Nickel-doped crystals: density of states near the Fermi level and change in volume per atom

The table lists the density of states near the Fermi level and change in volume per atom of 9 nickel-doped crystals, which we calculate with r2SCAN in the unnamed code.

| crystal | crystal structure | defect | DOS within 0.4 eV of the Fermi level (states/eV per atom) | change in volume (%) |
|---|---|---|---|---|
| VRh | P4/mmm | Ni-doped, cell of 32 atoms | 1.02 | −0.776 |
| PtMo3 | Pm-3n | Ni-doped, cell of 32 atoms | 0.97 | −0.877 |
| Bi | R-3m | Ni-doped, cell of 32 atoms | 0.30 | −3.853 |
| Al2Ir | P4/mmm | Ni-doped, cell of 24 atoms | 0.30 | −1.126 |
| Mo | bcc | Ni-doped, cell of 32 atoms | 0.66 | −0.879 |
| In7Pd3 | Im-3m | Ni-doped, cell of 40 atoms | 0.22 | −0.799 |
| Ir3Mo | P6_3/mmc | Ni-doped, cell of 24 atoms | 0.64 | −0.838 |
| Al4CoCu2Ir | Cmm2 | Ni-doped, cell of 32 atoms | 0.16 | 0.383 |
| GaFe3 | P6_3/mmc | Ni-doped, cell of 24 atoms | 0.59 | −0.278 |

At 0.383 %, the change in volume per atom of Ni-doped Al4CoCu2Ir exceeds that of every other crystal here, and at −3.853 %, the change in volume per atom of Ni-doped Bi falls below all the rest. Sorting by the density of states near the Fermi level leaves the change in volume per atom without any clear pattern.